### Calculated values of electron affinity, ionisation energy and band gap, films with (10-10) faces

This table collects calculated electron affinity, ionisation energy and band gap for 10 films with (10-10) faces. The calculations used LDA and were carried out in GPAW. All structures had previously been relaxed with PBE.

| crystal | crystal structure | film | electron affinity (eV) | ionisation energy (eV) | band gap (eV) |
|---|---|---|---|---|---|
| BN(10-10) | wurtzite | 6.6 Å | 1.708 | 6.0 | 4.3 |
| SiC(10-10) | wurtzite | 5.4 Å, H-capped | 1.664 | 5.1 | 3.5 |
| GaN(10-10) | wurtzite | 5.6 Å | 4.230 | 6.1 | 1.8 |
| Si5PbC6(10-10) | P31m | 9.6 Å | 4.611 | 6.1 | 1.5 |
| GaP(10-10) | wurtzite | 10.1 Å | 4.003 | 5.4 | 1.4 |
| Al6As5P(10-10) | P31m | 18.1 Å | 4.106 | 5.5 | 1.4 |
| CdSe(10-10) | wurtzite | 7.6 Å | 4.750 | 6.0 | 1.2 |
| CdTe(10-10) | wurtzite | 12.1 Å | 4.510 | 5.5 | 1.0 |
| ZnS(10-10) | P6_3mc | 11.1 Å | 4.615 | 5.3 | 0.7 |
| GaSb(10-10) | wurtzite | 15.2 Å | 4.387 | 4.7 | 0.3 |

Ranked by band gap, the crystals largely fall in the reverse order in electron affinity, but the match is not exact. Compare CdSe(10-10) and GaSb(10-10): the band gap is 1.2 eV for CdSe(10-10) and 0.3 eV for GaSb(10-10), so CdSe(10-10) has the larger band gap. Its electron affinity is nevertheless larger, at 4.750 eV against 4.387 eV. Across the table, CdSe(10-10) is at the top end of the electron affinity range with 4.750 eV, and SiC(10-10) is at the bottom end with 1.664 eV.